Films with (001) faces: ionisation energy and minimum direct gap

The following values of ionisation energy and minimum direct gap were obtained by calculation for 6 films with (001) faces. All calculations used r2SCAN+D3(BJ) as implemented in GPAW. The structures used were those relaxed previously with PBE, a separate method.

| crystal | crystal structure | film | ionisation energy (eV) | minimum direct gap (eV) |
|---|---|---|---|---|
| Li2CO3(001) | C2/c | 8.7 Å | 6.394 | 5.9 |
| GeO2(001) | Pbcn | 9.7 Å | 7.927 | 2.8 |
| Hg(001) | bcc | 7.6 Å | 5.389 | 1.9 |
| GaN(001) | rock salt | 12.8 Å | 4.907 | 1.8 |
| Li2InCuP2(001) | – | 7 Å, Li at the surface | 3.521 | 1.0 |
| Na2InCuP2(001) | – | 7 Å, Na at the surface | 2.252 | 0.5 |

A higher ionisation energy mostly goes together with a larger minimum direct gap in this table. Against the tendency, GeO2(001) shows a higher ionisation energy than Li2CO3(001) (7.927 eV against 6.394 eV) together with a smaller minimum direct gap (2.8 eV against 5.9 eV).